Calculated Fermi velocity and density of states near the Fermi level of crystals that contain nickel

The following table contains the Fermi velocity and density of states near the Fermi level of 11 crystals that contain nickel. These values were obtained by calculation with revPBE, run in FLEUR MaX-R8.1. These calculations were based on structures that had earlier been relaxed with PBEsol. Unlike the other columns, the mean atomic mass was taken from the formula rather than calculated.

```
crystal,structure,mean Fermi velocity (×10⁵ m/s),mean atomic mass (u),DOS within 0.2 eV of the Fermi level (states/eV per atom)
VNiSi,half-Heusler,1.427,45.9,1.3
Ni2Si,I4/mmm,6.514,48.5,0.4
FeNi,P4/mmm,4.761,57.3,0.6
Co2NiRu,P4/mmm,2.759,69.4,1.3
CoNiMo2,Pmmm,3.539,77.4,0.8
NiRu,P4/mmm,3.893,79.9,1.3
NiCuSn,I4mm,7.313,80.3,0.4
Zn2NiPt,Pmmm,8.061,96.1,0.3
FeNiPt2,P4/mmm,3.733,126.2,0.8
CoNiPt2,I-4m2,2.995,126.9,1.1
NiPt2Ru,P4/mmm,2.999,137.5,1.5
```

The highest Fermi velocity in the table was that of Zn2NiPt (8.061 ×10⁵ m/s), and the lowest was that of VNiSi (1.427 ×10⁵ m/s). Crystals with a higher density of states near the Fermi level tended to have a lower Fermi velocity. This tendency did not hold for NiRu and CoNiMo2. Although NiRu had the higher density of states near the Fermi level (1.3 states/eV per atom against 0.8 states/eV per atom), its Fermi velocity of 3.893 ×10⁵ m/s was higher than the 3.539 ×10⁵ m/s of CoNiMo2. The tendency was likewise broken by NiPt2Ru relative to VNiSi. With 1.5 states/eV per atom, the density of states near the Fermi level of NiPt2Ru was higher than the 1.3 states/eV per atom of VNiSi, whereas the Fermi velocity of NiPt2Ru was higher, at 2.999 ×10⁵ m/s compared with 1.427 ×10⁵ m/s.